# Tabulated mean nearest-neighbour distance, surface energy, work function and density of states near the Fermi level of films with (100) faces

For 13 films with (100) faces, the mean nearest-neighbour distance, surface energy, work function and density of states near the Fermi level were calculated with PBE in the unnamed code. The values are collected in the following table.

| crystal | crystal structure | film | mean nearest-neighbour distance (Å) | surface energy (J/m²) | work function (eV) | DOS within 0.2 eV of the Fermi level (states/eV per atom) |
|---|---|---|---|---|---|---|
| Y2BiO2(100) | I4/mmm | 9.7 Å | 2.4016 | 0.9 | 2.93 | 0.198 |
| LiTiO2(100) | I4_1/amd | 6.1 Å | 1.9844 | 0.9 | 2.37 | 0.243 |
| Ag3Sn(100) | Pmmn | 7.3 Å | 2.9792 | 0.6 | 4.35 | 0.324 |
| LiLaVO4(100) | P4/nmm | 3.8 Å | 1.9290 | 0.7 | 2.61 | 0.343 |
| LaIrSi3(100) | I4mm | 6.4 Å | 2.5357 | 1.2 | 3.97 | 0.389 |
| ZrAl3(100) | I4/mmm | 10.0 Å | 2.8363 | 1.7 | 4.25 | 0.448 |
| Al4CuRu(100) | P4/nmm | 6.2 Å | 2.4821 | 1.3 | 4.32 | 0.521 |
| WAs2(100) | C2/m | 4.0 Å | 2.5493 | 1.1 | 4.50 | 0.601 |
| Fe3C(100) | Pnma | 5.0 Å | 1.9488 | 2.8 | 3.92 | 0.861 |
| VWMoSi6(100) | Fmm2 | 6.8 Å | 2.5381 | 2.2 | 4.21 | 0.901 |
| TiW2(100) | C2/m | 15.7 Å | 2.6807 | 2.9 | 3.68 | 1.098 |
| CoPd(100) | C2/m | 17.4 Å | 2.5153 | 1.5 | 4.88 | 1.224 |
| NiPt(100) | C2/m | 13.1 Å | 2.5969 | 1.7 | 5.40 | 1.597 |

The surface energy ranges from 0.6 J/m² for Ag3Sn(100) to 2.9 J/m² for TiW2(100). The table shows a tendency for the surface energy to be higher in crystals whose density of states near the Fermi level is higher. CoPd(100) and Fe3C(100) run against this tendency. CoPd(100) has the higher density of states near the Fermi level of the two (1.224 states/eV per atom and 0.861 states/eV per atom), while its surface energy is lower (1.5 J/m² and 2.8 J/m²). The 3 crystals that contain oxygen have a mean surface energy of 0.8 J/m², while the others average 1.7 J/m².